**Computed maximum zone-centre phonon frequency without LO shift, Poisson's ratio, longitudinal speed of sound and Young's modulus for crystals of three elements**

For 10 crystals of three elements, the maximum zone-centre phonon frequency without LO shift, Poisson's ratio, longitudinal speed of sound and Young's modulus have been calculated with PET-OMat-S, using UPET 0.3.1. The results are collected in the table below.

\begin{tabular}{lrrrrr}
\hline
crystal & structure & max. phonon at Γ, no LO shift (cm⁻¹) & Poisson's ratio & longitudinal speed of sound (km/s) & Young's modulus (GPa) \\
\hline
Al5GaN6 & P31m & 710 & 0.234 & 9.7 & 300.5 \\
CsOs2S6 & Fd-3m & 424 & 0.283 & 4.5 & 82.0 \\
Ti2HgSn & Pmmm & 223 & 0.341 & 4.1 & 95.9 \\
TaVFe2 & P4/mmm & 290 & 0.342 & 5.3 & 200.8 \\
CoRhRu2 & P-6m2 & 266 & 0.283 & 6.1 & 327.6 \\
InPdSn & P3m1 & 165 & 0.343 & 3.3 & 60.2 \\
Ta2Nb3N5 & C2/m & 590 & 0.360 & 6.2 & 242.1 \\
Ni5RhMo2 & Amm2 & 264 & 0.328 & 5.9 & 236.4 \\
K6SeS2 & I4/mmm & 195 & 0.286 & 3.8 & 21.2 \\
CoPO4 & P3\_121 & 1068 & 0.238 & 4.0 & 40.0 \\
\hline
\end{tabular}

Among all entries, the Young's modulus is highest for CoRhRu2, with 327.6 GPa, and lowest for K6SeS2, with 21.2 GPa. Where the Young's modulus is higher, the longitudinal speed of sound is usually higher too. Ti2HgSn and CsOs2S6 form an exception: the higher Young's modulus belongs to Ti2HgSn (95.9 GPa, compared with 82.0 GPa), whereas its longitudinal speed of sound (4.1 km/s) is lower than that of CsOs2S6 (4.5 km/s).